None of the values in this table are measured. The defect formation energy and maximum shift of a host atom of these 10 point defects in crystals that contain palladium come from PET-MAD-S 1.6 calculations carried out in UPET.

```
crystal,crystal structure,defect,defect formation energy (eV),max. shift of a host atom (Å)
NaPd3O4,Pm-3n,"Na-on-Pd antisite, cell of 32 atoms",-0.21,0.124
Pd2Pt,P-3m1,"Pt vacancy, cell of 23 atoms",1.05,0.094
PdPtTe4,P2_1/c,"Pd-on-Pt antisite, cell of 24 atoms",-0.16,0.023
PdPtIr2Si4,Pm,"Pd interstitial, cell of 33 atoms",2.41,0.280
BaPd2As2,P4/mmm,"Ba interstitial, cell of 31 atoms",1.27,0.709
PdSe2,Pa-3,"Pd-on-Se antisite, cell of 24 atoms",0.49,0.177
In2Pd3PCl,R3m,"In-on-Cl antisite, cell of 28 atoms",1.29,0.179
AgPd2Sn,P4/mmm,"Pd interstitial, cell of 33 atoms",2.41,0.504
CuPd3,I4/mmm,"Pd-on-Cu antisite, cell of 32 atoms",0.01,0.036
PdTe,P4_2/m,"Pd interstitial, cell of 33 atoms",1.26,1.339
```

The maximum shift of a host atom runs from 0.023 Å for the Pd-on-Pt antisite in PdPtTe4 up to 1.339 Å for the Pd interstitial in PdTe. You will see that maximum shift of a host atom and defect formation energy tend to rise together: where the maximum shift of a host atom is larger, the defect formation energy is mostly higher as well. A counterexample is the Pd interstitial in PdTe, which has a larger maximum shift of a host atom than the Pd interstitial in PdPtIr2Si4 (1.339 Å against 0.280 Å) and still a defect formation energy that is lower (1.26 eV against 2.41 eV). The defect energies assume neutral defects and atoms exchanged with the pure elements.